Computed gap between filled and empty levels and defect formation energy for a set of point defects in crystals that contain oxygen

For 8 point defects in crystals that contain oxygen, the gap between filled and empty levels and defect formation energy are given in the following table. The values were obtained from calculations with PBEsol in Quantum ESPRESSO.

```
crystal    crystal structure                                                                               defect  gap between filled and empty levels (eV)  defect formation energy (eV)
ZnCdO2                  P3m1                                    Cd-on-Zn antisite (site 3 of 3), cell of 36 atoms                                     0.000                           0.8
GaInO3                   R32                                                     H interstitial, cell of 41 atoms                                     0.000                           1.0
AlGaIn2O4              P-3m1                                                  In-on-Ga antisite, cell of 32 atoms                                     0.000                           1.6
YNbO4                   P2/c                                                   Y-on-Nb antisite, cell of 24 atoms                                     0.040                           3.8
LiSiBO4                  I-4                                                   B-on-Si antisite, cell of 35 atoms                                     0.000                           4.2
MgZnO2                  P3m1                                  O vacancy (next to 1 Mg and 3 Zn), cell of 31 atoms                                     1.579                           4.4
Mg2ZnO3                   Cc                                            O vacancy (site 3 of 3), cell of 35 atoms                                     1.946                           4.8
Mg3ZnO4                 Pmm2  O vacancy (site 2 of 4), +0.75% biaxial strain in the (010) plane, cell of 31 atoms                                     1.601                           5.1
```

The table can be split into the 3 crystals that contain magnesium and the rest. The mean gap between filled and empty levels is 1.709 eV for the first group and 0.008 eV for the second. As a rule, crystals with a higher defect formation energy are seen to have a larger gap between filled and empty levels as well, although there are exceptions. Not all crystals follow the trend, as the B-on-Si antisite in LiSiBO4 and the Y-on-Nb antisite in YNbO4 show. The defect formation energy is higher for the B-on-Si antisite in LiSiBO4 (4.2 eV versus 3.8 eV), but the gap between filled and empty levels of the B-on-Si antisite in LiSiBO4, 0.000 eV, is smaller than that of the Y-on-Nb antisite in YNbO4, 0.040 eV. All defects considered here are neutral. Their energies refer to atoms exchanged with the pure elements.